The mean nearest-neighbour distance, band gap and density of crystals that contain mercury from calculation

Here we turn to 6 crystals that contain mercury. Their mean nearest-neighbour distance, band gap and density, as listed in the table, come from calculations with HSEsol performed in VASP. Unlike the other columns, the mean atomic mass requires no calculation, since it is fixed by the formula. It should be kept in mind that calculations like these cannot tell whether all of the crystals can be made. Several exist only on paper.

| crystal | structure | mean nearest-neighbour distance (Å) | mean atomic mass (u) | band gap (eV) | density (g/cm³) |
|---|---|---|---|---|---|
| HgTe | zinc blende | 2.81 | 164.09 | 0.00 | 8.001 |
| Hg2SeS | P-4m2 | 2.57 | 128.05 | 0.00 | 7.934 |
| CdHgSeS | P3m1 | 2.56 | 106.01 | 0.71 | 6.636 |
| HgPbSeS | P3m1 | 2.66 | 129.71 | 1.12 | 6.941 |
| ZnHgSeS | P3m1 | 2.41 | 94.25 | 1.19 | 6.608 |
| Zn3HgSe4 | P-4m2 | 2.47 | 89.08 | 1.45 | 6.232 |

A larger band gap generally goes along with a lower density in this table. Counter to this trend, the band gap of HgPbSeS (1.12 eV) is larger than that of CdHgSeS (0.71 eV), and yet the density of HgPbSeS (6.941 g/cm³) is higher than that of CdHgSeS (6.636 g/cm³).